For 12 crystals of space group F-43m, density of states near the Fermi level, formation energy and Fermi velocity were calculated with WC, using SIESTA. The results are collected below. Unlike the other values, the mean atomic mass comes directly from the formula.

| crystal | DOS within 0.2 eV of the Fermi level (states/eV per atom) | mean atomic mass (u) | formation energy (eV/atom) | mean Fermi velocity (×10⁵ m/s) |
|---|---|---|---|---|
| CuAgPdBi | 0.27 | 121.7 | 0.08 | 7.993 |
| AlCuAgPd | 0.32 | 76.2 | -0.33 | 10.965 |
| CuAgPdSn | 0.32 | 99.1 | -0.15 | 10.337 |
| CuAgPtSn | 0.33 | 121.3 | -0.12 | 9.925 |
| AlNiCu2 | 0.40 | 53.2 | -0.30 | 8.125 |
| NiCuAgSn | 0.40 | 87.2 | 0.09 | 8.248 |
| Ni2CuSn | 0.55 | 74.9 | -0.02 | 6.182 |
| Ni2AgSn | 0.61 | 86.0 | 0.15 | 5.775 |
| Ni2AuSn | 0.61 | 108.3 | 0.11 | 5.844 |
| CoCuAgSn | 0.70 | 87.3 | 0.23 | 4.322 |
| AlCu2Mo | 1.07 | 62.5 | 0.17 | 2.141 |
| CoNi2Sn | 1.37 | 73.8 | 0.02 | 2.058 |

Most crystals with a higher Fermi velocity have a lower formation energy, with some exceptions. NiCuAgSn and Ni2CuSn go against this. NiCuAgSn has the higher Fermi velocity (8.248 ×10⁵ m/s against 6.182 ×10⁵ m/s), yet its formation energy, 0.09 eV/atom, is higher than that of Ni2CuSn, -0.02 eV/atom. At 0.23 eV/atom, the formation energy of CoCuAgSn is the highest in the table. At -0.33 eV/atom, that of AlCuAgPd is the lowest.